# The work function and surface energy of films that contain rhodium

The table below collects the work function and surface energy of 9 films that contain rhodium, all of them calculated with PBEsol in SIESTA.

| crystal | crystal structure | film | work function (eV) | surface energy (J/m²) |
|---|---|---|---|---|
| PtRh(11-20) | R-3m | 5.4 Å | 4.973 | 2.80 |
| Al3NiPtRh(100) | Amm2 | 6.3 Å | 4.812 | 1.71 |
| NiRhAs(100) | P4/nmm | 12.4 Å | 4.745 | 1.90 |
| Al2NiRh(110) | P4/mmm | 6.3 Å | 4.702 | 2.03 |
| RhGe(100) | Pnma | 8.5 Å | 4.606 | 2.33 |
| InRh(110) | CsCl type | 11.3 Å | 4.527 | 1.33 |
| RhRu(11-20) | WC type | 8.1 Å | 4.354 | 3.51 |
| CoRh(11-20) | R-3m | 5.2 Å | 4.295 | 2.91 |
| RhPb(110) | CsCl type | 7.0 Å | 4.070 | 0.57 |

Of the crystals listed, RhRu(11-20) has the highest surface energy, 3.51 J/m², and RhPb(110) the lowest, at 0.57 J/m². If one sets the work function against the surface energy, no consistent pattern emerges for these crystals.